In this example we consider 7 crystals of four elements. For each of them the volume per atom and density were calculated at the rev-vdW-DF2 level using CP2K, and the results are collected in the following table.

| crystal | volume per atom (Å³) | density (g/cm³) |
|---|---|---|
| Cs2InAuBr6 (Fm-3m) | 33.9 | 5.18 |
| GeSb2Te2Se2 (Imm2) | 30.8 | 5.61 |
| ScInPCl (P4mm) | 26.6 | 3.53 |
| Hf2TiTe2Se4 (P3m1) | 26.1 | 6.89 |
| ReMoSe2S2 (Cm) | 19.1 | 7.30 |
| TiCu2AgMo (I4mm) | 14.6 | 8.60 |
| AlGa4InN6 (Cmmm) | 10.2 | 6.82 |

When we compare volume per atom and density, we find that they tend to move in opposite directions: a larger volume per atom mostly goes with a lower density. Not every crystal fits this picture. For ReMoSe2S2 the volume per atom is 19.1 Å³, which is larger than the 10.2 Å³ of AlGa4InN6, but for AlGa4InN6 the density is 6.82 g/cm³, and that of ReMoSe2S2, 7.30 g/cm³, is higher. Why is ReMoSe2S2 denser than AlGa4InN6 when its volume per atom is larger? Its atoms are heavier on average (84.0 u against 42.1 u), and since density is the mean atomic mass divided by the volume per atom, this is enough to give ReMoSe2S2 the higher density. Of the crystals in the table, 3 contain indium. Their mean density is 5.18 g/cm³, whereas the remaining crystals have a mean of 7.10 g/cm³.